### Films that contain scandium compared by ionisation energy, band gap, surface energy and electron affinity

The table lists the ionisation energy, band gap, surface energy and electron affinity of 10 films that contain scandium, calculated with r2SCAN in the unnamed code.

```json
[
  {"crystal": "ScAlN2(110)", "crystal structure": "P4/mmm", "film": "4.3 Å", "ionisation energy (eV)": 3.589, "band gap (eV)": 1.5, "surface energy (J/m²)": 1.20, "electron affinity (eV)": 2.13},
  {"crystal": "Sc4InN5(110)", "crystal structure": "I4/mmm", "film": "4.5 Å", "ionisation energy (eV)": 3.822, "band gap (eV)": 1.5, "surface energy (J/m²)": 1.23, "electron affinity (eV)": 2.36},
  {"crystal": "Li2ScInO4(100)", "crystal structure": "I-4m2", "film": "4.2 Å", "ionisation energy (eV)": 5.475, "band gap (eV)": 3.0, "surface energy (J/m²)": 0.93, "electron affinity (eV)": 2.51},
  {"crystal": "YSc2In2N5(010)", "crystal structure": "Imm2", "film": "4.6 Å", "ionisation energy (eV)": 4.017, "band gap (eV)": 1.4, "surface energy (J/m²)": 1.03, "electron affinity (eV)": 2.65},
  {"crystal": "Sc6TeO12(10-11)", "crystal structure": "R-3", "film": "11.8 Å", "ionisation energy (eV)": 6.440, "band gap (eV)": 3.5, "surface energy (J/m²)": 1.56, "electron affinity (eV)": 2.93},
  {"crystal": "ScN(001)", "crystal structure": "rock salt", "film": "6.7 Å", "ionisation energy (eV)": 3.627, "band gap (eV)": 0.5, "surface energy (J/m²)": 1.38, "electron affinity (eV)": 3.08},
  {"crystal": "Y2Sc2Si3(11-20)", "crystal structure": "P-6m2", "film": "4.7 Å", "ionisation energy (eV)": 3.501, "band gap (eV)": 0.2, "surface energy (J/m²)": 1.07, "electron affinity (eV)": 3.29},
  {"crystal": "ScPdSb(110)", "crystal structure": "half-Heusler", "film": "8.9 Å", "ionisation energy (eV)": 3.870, "band gap (eV)": 0.2, "surface energy (J/m²)": 1.32, "electron affinity (eV)": 3.68},
  {"crystal": "ScAlIn2N4(010)", "crystal structure": "Cm", "film": "5.1 Å", "ionisation energy (eV)": 4.940, "band gap (eV)": 1.2, "surface energy (J/m²)": 1.69, "electron affinity (eV)": 3.72},
  {"crystal": "ScPO4(100)", "crystal structure": "I-4", "film": "8.6 Å", "ionisation energy (eV)": 7.014, "band gap (eV)": 3.2, "surface energy (J/m²)": 0.95, "electron affinity (eV)": 3.84}
]
```

As a rule, a higher ionisation energy goes with a larger band gap in this table. ScPdSb(110) runs against this: its ionisation energy is higher than that of ScAlN2(110) (3.870 eV against 3.589 eV), but its band gap is smaller (0.2 eV against 1.5 eV). The 3 crystals that contain oxygen have a mean band gap of 3.2 eV, the others one of 0.9 eV.